## Calculated distance to the site's neighbours and change in volume per atom of point defects in crystals that contain silicon

The distance to the site's neighbours and change in volume per atom of 9 point defects in crystals that contain silicon were calculated with PET-OMat-S in UPET, and the results are collected in the following table.

```
crystal,crystal structure,defect,mean distance to neighbours (Å),change in volume (%)
Co2NiSi6,P-3m1,16.7% Ge,2.5970,3.5
NiWSi,Amm2,8.33% Au,2.4823,2.2
Ni3PtSi3Ge,Pm,8.33% Pd,2.6094,1.5
Si5GeSn4,R3m,20% P,2.5369,0.6
SiGeO4,Cmmm,"6.25% N, +1% biaxial strain in the (001) plane",1.8803,0.5
Y2AlSi2,Immm,"Ga-doped, cell of 35 atoms",2.5670,0.5
ZrCo2Si2,I4/mmm,10% Fe,2.2349,0.2
VSiC2,R3m,"Fe-doped, cell of 28 atoms",1.9479,-0.8
SiGe7,Amm2,"C-doped, cell of 32 atoms",2.1069,-4.0
```

If we order the crystals by change in volume per atom, the distance to the site's neighbours mostly increases along the list, so a larger change in volume per atom tends to come with a larger distance to the site's neighbours. One exception is NiWSi with 8.33% Au compared with Ga-doped Y2AlSi2. Its change in volume per atom of 2.2 % exceeds the 0.5 % of Ga-doped Y2AlSi2, while its distance to the site's neighbours of 2.4823 Å is smaller than the 2.5670 Å of Ga-doped Y2AlSi2.

The 3 crystals that contain nickel have a mean change in volume per atom of 2.4 %, while the others average -0.5 %. The change in volume per atom ranges from -4.0 % for C-doped SiGe7 up to 3.5 % for Co2NiSi6 with 16.7% Ge.